**Computed formation energy, maximum zone-centre phonon frequency without LO shift and mean nearest-neighbour distance across crystals of four elements**

Here are 11 crystals of four elements with their formation energy, maximum zone-centre phonon frequency without LO shift and mean nearest-neighbour distance. Every value was computed with MACE-MPA-0, and the runs were done in MACE.

| crystal | structure | formation energy (eV/atom) | max. phonon at Γ, no LO shift (cm⁻¹) | mean nearest-neighbour distance (Å) |
|---|---|---|---|---|
| Sn2Pb2Te3Se | Pmmm | -0.39 | 123.93 | 3.1690 |
| Nb2Co2SiGe | P-4m2 | -0.46 | 288.73 | 2.4682 |
| CdPbSeS | P3m1 | -0.51 | 265.56 | 2.7241 |
| Y2Pt2SbAs | R3m | -1.14 | 177.64 | 2.7914 |
| Sc2Al5BN8 | P3m1 | -1.28 | 1058.37 | 1.8630 |
| ZrTiVN3 | P3m1 | -1.47 | 503.39 | 2.1345 |
| TiTeH2O6 | R-3 | -1.48 | 1255.16 | 1.5752 |
| NaLiSO4 | P6_3 | -1.99 | 1151.00 | 1.6928 |
| ZrHfGe2O6 | P4/mmm | -2.20 | 795.24 | 2.1974 |
| Ba2YTaO6 | P4/mmm | -3.18 | 771.27 | 2.2419 |
| Lu4NbAlO10 | Cc | -3.45 | 842.79 | 1.9357 |

On the whole, the formation energy and the maximum zone-centre phonon frequency without LO shift run against each other: where the formation energy is higher, the maximum zone-centre phonon frequency without LO shift tends to be lower. An exception to this trend shows up with Sc2Al5BN8 and Ba2YTaO6. Although Sc2Al5BN8 has the higher formation energy of the two (-1.28 eV/atom against -3.18 eV/atom), its maximum zone-centre phonon frequency without LO shift is higher, at 1058.37 cm⁻¹ against 771.27 cm⁻¹. Averaged over the 5 crystals that contain oxygen, the formation energy is -2.46 eV/atom. For the others it is -0.88 eV/atom. ZrTiVN3 and TiTeH2O6 have nearly the same formation energy (-1.47 eV/atom and -1.48 eV/atom), but their values of maximum zone-centre phonon frequency without LO shift differ clearly: 503.39 cm⁻¹ against 1255.16 cm⁻¹. The highest formation energy belongs to Sn2Pb2Te3Se and the lowest formation energy to Lu4NbAlO10, with -0.39 eV/atom and -3.45 eV/atom respectively.